Table of maximum zone-centre phonon frequency without LO shift, lattice parameter a and minimum optical phonon frequency for crystals of space group Pmm2 that contain carbon

The following values of maximum zone-centre phonon frequency without LO shift, lattice parameter a and minimum optical phonon frequency for 11 crystals of space group Pmm2 that contain carbon are calculated, not measured. The calculations used MACE-MPA-0 as implemented in MACE. The mean atomic mass column is derived from the formula, not from the calculations.

| crystal | mean atomic mass (u) | max. phonon at Γ, no LO shift (cm⁻¹) | a (Å) | min. optical phonon at Γ (cm⁻¹) |
|---|---|---|---|---|
| ZrSiC2 | 36 | 819.2 | 2.59 | 103.03 |
| Cd6B2C3O3 | 56 | 1469.1 | 3.38 | −91.06 |
| RuPC | 48 | 517.3 | 2.79 | −120.13 |
| HfSiSnC | 84 | 567.9 | 3.06 | 50.91 |
| V2W2CN3 | 65 | 582.0 | 2.78 | 99.67 |
| TaNbC2 | 74 | 504.9 | 2.89 | 84.99 |
| Ta8C3N5 | 97 | 689.6 | 3.17 | −85.23 |
| Hf2Ti2CN3 | 63 | 571.0 | 3.14 | 116.45 |
| TiWC2 | 64 | 600.8 | 2.78 | 161.20 |
| NbMoSiC | 57 | 360.2 | 2.80 | 95.96 |
| RuWCN | 78 | 495.5 | 2.85 | 33.60 |

No clear trend links the maximum zone-centre phonon frequency without LO shift to the mean atomic mass among these crystals. The highest maximum zone-centre phonon frequency without LO shift here belongs to Cd6B2C3O3 (1469.1 cm⁻¹), and the lowest to NbMoSiC (360.2 cm⁻¹).

A negative value in this table denotes an imaginary frequency, which indicates that the structure is not stable in this form.